The table below lists the outward shift of the neighbours and defect formation energy of 14 point defects in crystals that contain tungsten, and every value in it was calculated with PET-OMat-S in UPET 0.3.1.

| crystal | crystal structure | defect | mean outward shift of neighbours (Å) | defect formation energy (eV) |
|---|---|---|---|---|
| NbW2CN2 | P-6m2 | W vacancy, cell of 23 atoms | 0.07 | 2.63 |
| Ag3Ir3W4Mo2 | Pm | Ag-on-Ir antisite (next to 2 Ag, 2 Ir, 4 Mo and 4 W), cell of 24 atoms | 0.03 | 1.94 |
| W2MoSi5Ge | I4mm | Mo-on-Si antisite (site 3 of 5), cell of 36 atoms | 0.03 | 2.45 |
| WMoSi2 | P-6m2 | Si-on-W antisite, cell of 36 atoms | 0.02 | 2.18 |
| W2Mo3C5 | P-6m2 | C vacancy (site 1 of 3), cell of 39 atoms | 0.01 | 2.46 |
| Al5CuWMo | P4/mmm | W-on-Al antisite (next to 8 Al and 4 W), cell of 32 atoms | 0.01 | 1.43 |
| WMoSi4 | Cmme | W-on-Mo antisite, cell of 36 atoms | 0.00 | 0.47 |
| W2MoSi6 | C222 | Mo-on-W antisite, cell of 36 atoms | −0.01 | −0.56 |
| VW4Si7Ge3 | Cm | Si vacancy (site 3 of 7), cell of 29 atoms | −0.01 | 2.17 |
| Ti3WC4 | R-3m | W-on-Ti antisite (site 2 of 2), cell of 32 atoms | −0.01 | 1.31 |
| TaWMoP3 | P3m1 | W-on-Ta antisite, cell of 24 atoms | −0.02 | 0.96 |
| WPCl | – | P-on-Cl antisite, sheet, cell of 36 atoms | −0.04 | 0.84 |
| TiAl6W | C2/m | Al vacancy (next to 8 Al, 3 Ti and 1 W), cell of 23 atoms | −0.04 | 1.93 |
| WP | WC type | W vacancy, cell of 35 atoms | −0.06 | 1.27 |

There is a clear trend between the outward shift of the neighbours and the defect formation energy. On the whole, the crystals with a larger outward shift of the neighbours also show a higher defect formation energy. An exception can be found in the W-on-Mo antisite in WMoSi4 and the Al vacancy in TiAl6W. With 0.00 Å, the W-on-Mo antisite in WMoSi4 has a larger outward shift of the neighbours than the Al vacancy in TiAl6W with −0.04 Å, yet its defect formation energy (0.47 eV) is lower than the defect formation energy of the Al vacancy in TiAl6W (1.93 eV). Reading down the column, we find that the defect formation energy is highest for the W vacancy in NbW2CN2, at 2.63 eV, and lowest for the Mo-on-W antisite in W2MoSi6, at −0.56 eV. The defects considered are neutral, and each energy is given for atoms that are exchanged with the pure elements.